## Density and volume per atom in a set of elemental crystals

I used ABINIT with LDA to calculate the density and volume per atom of 8 elemental crystals, and the table lists the results.

| crystal | structure | density (g/cm³) | volume per atom (Å³) |
|---|---|---|---|
| C | P6_3/mmc | 3.63 | 5.50 |
| Si | P6/mmm | 3.21 | 14.53 |
| P | Imma | 3.44 | 14.97 |
| Ti | bcc | 4.99 | 15.94 |
| Sn | P-1 | 7.67 | 25.69 |
| Sb | I4/mmm | 7.82 | 25.86 |
| Pb | hcp | 11.90 | 28.91 |
| La | bcc | 6.81 | 33.85 |

The density ranges from 3.21 g/cm³ for Si to 11.90 g/cm³ for Pb. Crystals with a higher density mostly have a larger volume per atom as well. Compared with La, Sb has a higher density, 7.82 g/cm³ against 6.81 g/cm³. Its volume per atom, however, is smaller: 25.86 Å³ for Sb and 33.85 Å³ for La. To obtain the density, I divide the mean atomic mass by the volume per atom. For masses in u and volumes in Å³, a factor of 1.6605 converts the result to g/cm³.